Listed are 11 crystals of space group P-6m2 that contain selenium with their Young's modulus and lattice parameter a, as calculated with PET-OMat-S+D3(BJ) in UPET 0.3.1.

```
crystal    Young's modulus (GPa)  a (Å)
In2TeSe                       31   4.19
GaTlTeSe                      39   4.09
InSe                          38   4.05
In4Se3S                       37   4.00
GaInSe2                       41   3.90
GaTlSeS                       37   3.86
Ga4SeS3                       56   3.64
W2Te3Se                       83   3.44
W2TeSe3                       89   3.33
WSeS                          96   3.21
WMo3Se2S6                     93   3.18
```

The Young's modulus ranges from 31 GPa for In2TeSe to 96 GPa for WSeS. In most cases, the lattice parameter a decreases as the Young's modulus increases. An exception: the Young's modulus of GaTlTeSe is higher than that of GaTlSeS (39 GPa against 37 GPa), whereas its lattice parameter a is larger (4.09 Å against 3.86 Å). The mean Young's modulus is 90 GPa for the 4 crystals that contain tungsten and 40 GPa for the remainder.